**Calculated density, formation energy and volume per atom for crystals of space group P3m1 that contain sulfur**

The values in the table are computed ones: the density, formation energy and volume per atom of 12 crystals of space group P3m1 that contain sulfur, from LDA runs in CP2K.

<table>
<tr><th>crystal</th><th>density (g/cm³)</th><th>formation energy (eV/atom)</th><th>volume per atom (Å³)</th></tr>
<tr><td>Al2SeS</td><td>3.1</td><td>-0.845</td><td>22.39</td></tr>
<tr><td>MgZnS2</td><td>3.1</td><td>-1.162</td><td>20.50</td></tr>
<tr><td>Al8Te2Se3S3</td><td>3.5</td><td>-0.683</td><td>24.11</td></tr>
<tr><td>MgCdS2</td><td>3.6</td><td>-1.054</td><td>23.46</td></tr>
<tr><td>Al8Te3Se3S2</td><td>3.7</td><td>-0.603</td><td>25.37</td></tr>
<tr><td>Al2Ge2Se2S3</td><td>4.4</td><td>-0.671</td><td>19.21</td></tr>
<tr><td>MgHgS2</td><td>5.1</td><td>-0.845</td><td>23.63</td></tr>
<tr><td>Zn5CdS2O4</td><td>5.4</td><td>-1.202</td><td>14.45</td></tr>
<tr><td>AgGaS2</td><td>5.6</td><td>-0.507</td><td>17.96</td></tr>
<tr><td>Cd4Pb2Se3S3</td><td>5.8</td><td>-0.467</td><td>28.56</td></tr>
<tr><td>GaTlSeS</td><td>6.5</td><td>-0.377</td><td>24.57</td></tr>
<tr><td>Bi5SbS6</td><td>7.4</td><td>-0.301</td><td>25.49</td></tr>
</table>

Sorted from the highest formation energy to the lowest formation energy, the list starts with Bi5SbS6 at -0.301 eV/atom and ends with Zn5CdS2O4 at -1.202 eV/atom. There is a tendency in the table: a higher formation energy mostly comes with a higher density. The tendency does not hold for Al8Te2Se3S3 and Zn5CdS2O4. The formation energy of Al8Te2Se3S3 is higher, -0.683 eV/atom compared with -1.202 eV/atom, but its density, 3.5 g/cm³, is lower than that of Zn5CdS2O4, 5.4 g/cm³.